Calculated mean nearest-neighbour distance, Poisson's ratio and Debye temperature of crystals of two elements

The calculations covered 18 crystals of two elements. They were done in CP2K 2026.2 with PBE. The table records the mean nearest-neighbour distance, Poisson's ratio and Debye temperature for each.

```
crystal,mean nearest-neighbour distance (Å),Poisson's ratio,elastic Debye temperature (K)
Si5Ge (P3m1),2.373,0.21,557
NbRe2 (I4/mmm),2.739,0.31,371
Ge3Pb (C2/m),2.579,0.27,216
TlI (rock salt),3.559,0.31,95
GeO2 (P3_221),1.773,0.24,339
Ta3Nb (Fm-3m),2.871,0.35,264
Bi5Sb3 (R3m),3.039,0.28,140
TaC (zinc blende),2.085,0.33,377
PtRu5 (P-6m2),2.645,0.28,463
InP (zinc blende),2.587,0.28,291
ScN (rock salt),2.256,0.19,871
CaPd2 (cubic Laves),2.905,0.32,282
ZrN (rock salt),2.306,0.25,651
NbC (zinc blende),2.094,0.35,462
WO3 (P4/nmm),1.824,0.25,502
AgPt (P4/mmm),2.793,0.38,219
BP (wurtzite),1.964,0.12,1070
SiGe (NiAs type),2.651,0.33,309
```

We saw a tendency in the table. Where the mean nearest-neighbour distance was larger, the Debye temperature was mostly lower. An exception appeared with Si5Ge. Its mean nearest-neighbour distance of 2.373 Å exceeded the 1.773 Å of GeO2. Its Debye temperature of 557 K was nonetheless higher than that of GeO2, which was 339 K.

Another case went against the trend. We compared NbRe2 with Ge3Pb. The mean nearest-neighbour distance was larger for NbRe2 (2.739 Å against 2.579 Å). The Debye temperature of NbRe2 was higher than that of Ge3Pb, though (371 K against 216 K). The mean nearest-neighbour distance ranged from 1.773 Å for GeO2 to 3.559 Å for TlI.